The table below lists the bulk modulus, density, longitudinal speed of sound and Debye temperature of 19 crystals that contain germanium, all of which I calculated with PBEsol in the unnamed plane-wave code.

| crystal | bulk modulus (GPa) | density (g/cm³) | longitudinal speed of sound (km/s) | elastic Debye temperature (K) |
|---|---|---|---|---|
| IrRuSiGe (P4mm) | 241 | 12.2 | 5.144 | 318.6 |
| Ru8SiGe7 (R3) | 200 | 10.0 | 5.670 | 417.4 |
| Mo2SiGe3 (Amm2) | 189 | 8.4 | 6.893 | 582.5 |
| NbGe2 (I4/mmm) | 155 | 8.3 | 6.234 | 505.6 |
| Ti3NbGe2 (I4mm) | 152 | 6.7 | 5.965 | 409.6 |
| ZrTiGe (R3m) | 104 | 6.0 | 4.977 | 290.3 |
| ZnCu2GeSe4 (I-42m) | 70 | 5.6 | 4.375 | 270.4 |
| Ge2SnN4 (Pm) | 117 | 5.6 | 5.879 | 441.5 |
| SiGeSnN4 (Pm) | 142 | 5.1 | 6.678 | 500.6 |
| Ge3SeS2 (P-3m1) | 70 | 5.0 | 5.245 | 388.9 |
| Cd2Ge2AsP3 (C2) | 70 | 4.9 | 4.877 | 312.3 |
| CuAg3Ge4P4S4 (R3m) | 76 | 4.7 | 4.843 | 287.1 |
| LaMg2Ge2 (P-3m1) | 57 | 4.5 | 4.546 | 280.2 |
| Si3Ge4Sn (P-43m) | 72 | 4.5 | 5.508 | 379.9 |
| Si4GeSnN8 (Pm) | 199 | 4.2 | 8.543 | 647.0 |
| MgGeAsP (I2_12_12_1) | 62 | 3.6 | 5.214 | 320.7 |
| Zr2Si3GeO12 (P2) | 43 | 3.3 | 4.887 | 376.8 |
| Si3Ge (P3m1) | 88 | 3.2 | 7.249 | 518.5 |
| Mg2Ge (antifluorite) | 53 | 3.1 | 5.963 | 442.1 |

I see a general tendency for the bulk modulus to be higher in crystals whose density is higher. Compare ZnCu2GeSe4 and Si4GeSnN8. Although the density of ZnCu2GeSe4 (5.6 g/cm³) is higher than that of Si4GeSnN8 (4.2 g/cm³), the bulk modulus of ZnCu2GeSe4 (70 GPa) is lower than that of Si4GeSnN8 (199 GPa). I cannot tell from these calculations whether every one of these crystals can be made. Some are known only on paper.